The values in the table are computed ones: the band gap and surface energy of 16 films that contain oxygen, from PBE runs in Quantum ESPRESSO.

```
crystal         crystal structure    film  band gap (eV)  surface energy (J/m²)
Cu3AgO2(0001)                R-3m   9.4 Å            0.9                  0.182
NbVO5(010)                     Cm   3.7 Å            2.3                  0.432
TeO2(001)              P2_12_12_1   8.8 Å            2.8                  0.436
K3PtO2(100)              P4_2/mnm  12.5 Å            0.0                  0.451
LaOF(110)            half-Heusler   4.1 Å            4.0                  0.536
ZnO(100)                 P4_2/mnm   8.4 Å            1.1                  0.549
TiO2(100)                  rutile   7.0 Å            2.1                  0.711
YNbO4(100)                   P2_1  10.4 Å            2.9                  0.850
MgZn4CdO6(010)                 Cm   5.0 Å            1.8                  0.871
MgSiO3(11-20)                 R3c   7.3 Å            3.6                  0.914
MgO(10-10)               P6_3/mmc   9.1 Å            3.1                  1.071
Rh2O3(0001)                  R-3c   9.4 Å            0.4                  1.192
ZrHfO4(001)                P2_1/c  10.8 Å            3.6                  1.287
ScGaO3(11-20)                 R3c  10.5 Å            2.7                  1.290
LiCoO2(11-20)                R-3m   7.1 Å            0.0                  2.132
MgZnO2(010)                  Cmmm  11.8 Å            0.0                  3.026
```

The surface energy spans the range from 0.182 J/m² for Cu3AgO2(0001) to 3.026 J/m² for MgZnO2(010). We looked for a trend between the band gap and the surface energy here and found none worth stating. For the 4 crystals that contain magnesium, the surface energy averages 1.470 J/m², compared with 0.837 J/m² for all the others.